Below are the elastic constant C12, Poisson's ratio and mean nearest-neighbour distance of 10 elemental crystals, obtained from r2SCAN+rVV10 calculations in VASP 6.6.1.

| crystal | C12 (GPa) | Poisson's ratio | mean nearest-neighbour distance (Å) |
|---|---|---|---|
| Au (fcc) | 157 | 0.44 | 2.91 |
| Pb (diamond) | 28 | 0.36 | 2.98 |
| Sn (Pm-3m) | 15 | 0.35 | 3.04 |
| Ta (bcc) | 168 | 0.35 | 2.86 |
| W (bcc) | 213 | 0.29 | 2.73 |
| Ni (fcc) | 180 | 0.29 | 2.45 |
| Sn (diamond) | 34 | 0.27 | 2.83 |
| Ir (fcc) | 260 | 0.24 | 2.72 |
| Ge (diamond) | 49 | 0.21 | 2.45 |
| C (R-3m) | 189 | 0.20 | 1.42 |

The smallest mean nearest-neighbour distance, 1.42 Å, belongs to C, and the largest, 3.04 Å, to Sn (Pm-3m). Crystals with a higher Poisson's ratio tend to have a larger mean nearest-neighbour distance as well. The trend does not hold for Au relative to Sn (Pm-3m). The Poisson's ratio is higher for Au (0.44) than for Sn (Pm-3m) (0.35), while the mean nearest-neighbour distance is smaller for Au (2.91 Å) than for Sn (Pm-3m) (3.04 Å).